Calculated Poisson's ratio, bulk modulus and longitudinal speed of sound for crystals that contain cadmium

This table gives the Poisson's ratio, bulk modulus and longitudinal speed of sound of 10 crystals that contain cadmium. The values are results of calculations with r2SCAN in the unnamed code.

| crystal | structure | Poisson's ratio | bulk modulus (GPa) | longitudinal speed of sound (km/s) |
|---|---|---|---|---|
| Mg3CdS4 | P-43m | 0.3494 | 60 | 5.570 |
| Zn2CdO3 | Cmc2_1 | 0.3918 | 135 | 5.360 |
| ZnCdO2 | Cm | 0.4018 | 127 | 5.075 |
| MgCdS2 | P-4m2 | 0.3572 | 60 | 4.950 |
| Cd2BiSbO6 | R3 | 0.3457 | 125 | 4.803 |
| ZnCd5O6 | P31m | 0.4195 | 112 | 4.609 |
| MgCd3S4 | P-43m | 0.3645 | 60 | 4.518 |
| CdBiO3 | R3 | 0.3513 | 117 | 4.440 |
| CdO | wurtzite | 0.4272 | 100 | 4.292 |
| CdS | zinc blende | 0.3711 | 61 | 4.199 |

The table gives no sign of a clear link between the bulk modulus and the Poisson's ratio. The 4 crystals that contain sulfur have a mean bulk modulus of 60 GPa. For the others, the mean is 119 GPa.